We report the effective electron mass and mean nearest-neighbour distance of 15 sheets that contain oxygen. All values were computed with rev-vdW-DF2 in VASP 6.6.1.

| crystal | form | electron mass (mₑ) | mean nearest-neighbour distance (Å) |
|---|---|---|---|
| AsPO4 | single layer | 1.7 | 1.594 |
| GeO | single layer | 0.4 | 2.086 |
| WMo3O12 | single layer | 0.3 | 1.804 |
| Tl4O3 | 2 layers | 0.3 | 2.379 |
| BiClO | single layer | 0.3 | 2.572 |
| MgSi2GeO6 | single layer | 1.1 | 1.823 |
| MoO3 | single layer | 0.6 | 1.769 |
| SnO2 | 2 layers | 0.3 | 2.116 |
| Bi2BrClO2 | single layer | 0.3 | 2.598 |
| CdPb3O4 | 2 layers | 0.5 | 2.305 |
| WMoO6 | 2 layers | 0.5 | 1.787 |
| Tl2O | single layer | 0.1 | 2.551 |
| LiSbO2 | single layer | 0.3 | 1.990 |
| Hg2MoO4 | single layer | 0.5 | 1.917 |
| AgBiCl2O | single layer | 0.5 | 2.434 |

A larger effective electron mass usually goes with a smaller mean nearest-neighbour distance in this set. CdPb3O4 and WMo3O12 form an exception. CdPb3O4 leads in effective electron mass, with 0.5 mₑ against 0.3 mₑ. Its mean nearest-neighbour distance is larger nonetheless, with 2.305 Å against 1.804 Å. At 2.598 Å, Bi2BrClO2 shows the largest mean nearest-neighbour distance of the set. AsPO4 shows the smallest, with 1.594 Å.